# Point defects in crystals that contain iron: defect formation energy and maximum atomic spin moment

The table holds calculated defect formation energy and maximum atomic spin moment of 11 point defects in crystals that contain iron. Method: PBEsol. Program: VASP.

| crystal | crystal structure | defect | defect formation energy (eV) | max. spin moment of an atom (μB) |
|---|---|---|---|---|
| Fe2PdPt | I4/mmm | Pt vacancy, cell of 31 atoms | 2.692 | 2.92 |
| NaFe4Sb12 | Im-3 | Sb vacancy, cell of 33 atoms | 2.421 | 0.97 |
| FeNiB2 | Amm2 | Fe vacancy, cell of 23 atoms | 1.880 | 0.98 |
| Fe6NiPt | P4/mmm | Ni vacancy, cell of 31 atoms | 1.738 | 2.74 |
| Fe3Pt | Cu3Au type | Fe vacancy, cell of 31 atoms | 1.700 | 2.74 |
| FeSb2 | I4/mcm | Fe-on-Sb antisite, cell of 24 atoms | 0.807 | 2.89 |
| FeCuSe2 | P-42m | Cu-on-Fe antisite, cell of 32 atoms | 0.527 | 2.83 |
| Fe8Co3Ni | Pm-3m | Ni-on-Co antisite, cell of 24 atoms | 0.021 | 2.70 |
| MnFeCo3Ni3 | R-3m | Fe-on-Mn antisite, cell of 32 atoms | -0.211 | 2.81 |
| CaFeP2O7 | P-1 | O interstitial, cell of 45 atoms | -0.247 | 3.85 |
| Fe2O3 | R-3c | Fe vacancy, cell of 39 atoms | -1.728 | 1.24 |

The O interstitial in CaFeP2O7 has the largest maximum atomic spin moment in the table, 3.85 μB. The smallest maximum atomic spin moment belongs to the Sb vacancy in NaFe4Sb12, with 0.97 μB. Here the maximum atomic spin moment says little about the defect formation energy. No clear trend is seen. The Pt vacancy in Fe2PdPt and the Fe-on-Sb antisite in FeSb2 almost match in maximum atomic spin moment (2.92 μB, 2.89 μB). In defect formation energy they differ clearly (2.692 eV, 0.807 eV). All defects are neutral. Energies refer to exchange of atoms with the pure elements.